The table lists density, Debye temperature and longitudinal speed of sound for 9 crystals of space group Cm. All values were calculated with PET-MAD-S 1.6 in UPET.

```
crystal       density (g/cm³)  elastic Debye temperature (K)  longitudinal speed of sound (km/s)
YScN2                   5.160                          706.0                               8.088
AlGaIn4N6               6.388                          468.3                               6.296
Al5SbAs3P3              3.546                          392.5                               5.757
Ca2Mg4As3N              3.290                          385.7                               5.408
AlGaIn3As2P3            4.637                          310.6                               4.885
Mg3Zn3Se5S              4.032                          271.6                               4.563
AlIn4Sb2As3             5.350                          234.0                               4.007
ZnGaAuSe3               6.552                          202.1                               3.484
Rb2K2Se3S3              3.107                          176.1                               2.991
```

YScN2 and Rb2K2Se3S3 mark the two ends of the range in Debye temperature, with 706.0 K and 176.1 K. Here the order by Debye temperature is identical to the order by longitudinal speed of sound. Split by whether they contain nitrogen, the crystals differ in mean Debye temperature: 520.0 K for those 3, 264.5 K for the others.